Calculated transverse speed of sound and longitudinal speed of sound for crystals of four elements

Below are the transverse speed of sound and longitudinal speed of sound of 10 crystals of four elements, all calculated with PBEsol using the unnamed plane-wave code.

```
crystal     structure  transverse speed of sound (km/s)  longitudinal speed of sound (km/s)
Li2NbBiO6         R-3                             3.564                                 6.1
ZrTiNb2N4        P4mm                             4.696                                 8.4
TiTaIrMo        F-43m                             2.966                                 5.5
LiCoIrSi         R-3m                             3.390                                 5.9
GaIn2AsP2          Cc                             2.674                                 4.8
AlGaInSb3          Cm                             2.259                                 4.0
KBaV2O6         Fm-3m                             4.790                                 8.1
Ba3Ti2SnO9      P-3m1                             4.049                                 6.9
CoNiCuMo        I-4m2                             3.028                                 6.1
TaWMoAs3           R3                             3.109                                 5.5
```

At the top of the transverse speed of sound range is KBaV2O6 with 4.790 km/s, and at the bottom is AlGaInSb3 with 2.259 km/s. Crystals with a higher longitudinal speed of sound mostly have a higher transverse speed of sound as well. An exception to this is CoNiCuMo. Its longitudinal speed of sound (6.1 km/s) is higher than that of LiCoIrSi (5.9 km/s), yet its transverse speed of sound (3.028 km/s) is lower than the 3.390 km/s of LiCoIrSi. For the crystals that contain oxygen, 3 in all, the mean transverse speed of sound comes to 4.134 km/s, against 3.160 km/s for the remaining ones.